14 point defects in crystals that contain indium, each with its maximum shift of a host atom and outward shift of the neighbours. The numbers come from my r2SCAN calculations in VASP.

```
crystal     crystal structure                                                             defect  max. shift of a host atom (Å)  mean outward shift of neighbours (Å)
Ga5InAs6                 P3m1                  In-on-Ga antisite (site 3 of 5), cell of 36 atoms                            0.1                                 0.134
GaInAs2                   R3m                                As-on-Ga antisite, cell of 28 atoms                            0.2                                 0.120
In4SbAsP2                 R3m                                Sb-on-As antisite, cell of 32 atoms                            0.1                                 0.112
In4AsPN2                I-42m                                 As-on-P antisite, cell of 32 atoms                            0.1                                 0.058
InAlN2                    R3m                                       In vacancy, cell of 27 atoms                            0.2                                 0.031
In4Sb3P                 P-43m                                In-on-Sb antisite, cell of 32 atoms                            0.2                                -0.040
AlGa3In4N8               P3m1                          N vacancy (site 4 of 8), cell of 47 atoms                            0.2                                -0.053
InBi2SbTe6                  –  Te vacancy (next to 4 Bi, 1 In and 1 Sb), sheet, cell of 19 atoms                            0.3                                -0.109
Sc2AlInN4               P-4m2                N vacancy (next to 2 In and 2 Sc), cell of 31 atoms                            0.2                                -0.109
AlGaIn2O6               P-6m2                                Ga-on-In antisite, cell of 30 atoms                            0.1                                -0.133
In3Sb2P                  Imm2                                 P-on-Sb antisite, cell of 30 atoms                            0.2                                -0.200
AlIn2P3                  P3m1                         P vacancy (next to 4 In), cell of 23 atoms                            0.5                                -0.215
AlGa2In3P6               P3m1                          P vacancy (site 2 of 6), cell of 35 atoms                            0.4                                -0.254
In2PN                     R3m                   P-on-In antisite (next to 1 N), cell of 28 atoms                            0.4                                -0.409
```

A larger maximum shift of a host atom tends to go with a smaller outward shift of the neighbours, though not in every case. Compare the As-on-Ga antisite in GaInAs2 and the Ga-on-In antisite in AlGaIn2O6. The maximum shift of a host atom of the As-on-Ga antisite in GaInAs2 is larger (0.2 Å against 0.1 Å), but its outward shift of the neighbours, 0.120 Å, is larger than that of the Ga-on-In antisite in AlGaIn2O6, -0.133 Å.

The 4 crystals that contain arsenic have a mean outward shift of the neighbours of 0.106 Å. The others average -0.149 Å. The outward shift of the neighbours is largest for the In-on-Ga antisite in Ga5InAs6, with 0.134 Å, and smallest for the P-on-In antisite in In2PN, with -0.409 Å.